Values of maximum atomic spin moment, change in volume per atom, density of states near the Fermi level and distance to the site's neighbours in point defects in crystals that contain nickel

The 8 point defects in crystals that contain nickel in the table below were calculated with PBEsol in the unnamed plane-wave code, and for each we give the maximum atomic spin moment, change in volume per atom, density of states near the Fermi level and distance to the site's neighbours.

| crystal | crystal structure | defect | max. spin moment of an atom (μB) | change in volume (%) | DOS within 0.4 eV of the Fermi level (states/eV per atom) | mean distance to neighbours (Å) |
|---|---|---|---|---|---|---|
| MnNiP | P-62m | C-doped, cell of 27 atoms | 2.2 | -1.6 | 0.64 | 2.3140 |
| HfCoNiSi2 | C2/m | Zn-doped, cell of 30 atoms | 0.1 | 1.1 | 0.56 | 2.3415 |
| MnFeCoNi5 | P4/mmm | Cr-doped, cell of 32 atoms | 3.1 | -0.4 | 0.99 | 2.4604 |
| AlNi3 | Cu3Au type | Fe-doped, cell of 32 atoms | 2.6 | 0.4 | 0.90 | 2.4981 |
| FeCo4Ni4 | I4/mmm | Pd-doped, cell of 27 atoms | 2.6 | 1.8 | 1.09 | 2.5089 |
| Ni3Pt | Cmmm | 4.17% Cu | 0.8 | 0.2 | 1.48 | 2.5672 |
| Ni5Pd3 | Pm | 8.33% Co | 2.0 | -1.2 | 1.58 | 2.5915 |
| Fe2Ni3Pt3 | Pmm2 | 16.7% Pd | 3.0 | -0.3 | 0.91 | 2.6371 |

The density of states near the Fermi level is highest for Ni5Pd3 with 8.33% Co (1.58 states/eV per atom) and lowest for Zn-doped HfCoNiSi2 (0.56 states/eV per atom). Crystals with a higher density of states near the Fermi level tend to have a larger distance to the site's neighbours as well, though not necessarily without exceptions. Pd-doped FeCo4Ni4 and Fe2Ni3Pt3 with 16.7% Pd run against this pattern. Pd-doped FeCo4Ni4 has the higher density of states near the Fermi level (1.09 states/eV per atom vs. 0.91 states/eV per atom), and still its distance to the site's neighbours, 2.5089 Å, is smaller than the 2.6371 Å found for Fe2Ni3Pt3 with 16.7% Pd.